## Computed electron affinity, band gap and ionisation energy for films that contain oxygen

The table below lists the electron affinity, band gap and ionisation energy of 6 films that contain oxygen, as calculated with HSE06+D3(BJ)-ATM in the unnamed code. Structural relaxation was carried out in advance with PBE, not with the method used for the values reported here.

```
crystal	crystal structure	film	electron affinity (eV)	band gap (eV)	ionisation energy (eV)
SnSiO4(100)	P-42_1m	4.5 Å	4.88	4.347	9.225
TiO2(001)	P2_1/c	10.0 Å	4.40	4.321	8.718
InGaZnO4(11-20)	R3m	6.7 Å	4.29	3.034	7.319
LiLaTiO4(100)	P4/nmm	7.5 Å	1.52	4.523	6.046
Mg3ZnO4(11-20)	R-3m	6.0 Å	2.80	2.895	5.696
LaAgSO(100)	P4/nmm	16.4 Å	2.47	2.040	4.513
```

At 4.88 eV, the electron affinity of SnSiO4(100) is the largest in this set. That of LiLaTiO4(100), at 1.52 eV, is the smallest. The data indicate that electron affinity and ionisation energy tend to increase together. A larger electron affinity is mostly accompanied by a higher ionisation energy. The tendency is not followed by Mg3ZnO4(11-20) and LiLaTiO4(100). Here Mg3ZnO4(11-20) has the larger electron affinity, 2.80 eV compared with 1.52 eV, while its ionisation energy of 5.696 eV is lower than the value of 6.046 eV for LiLaTiO4(100).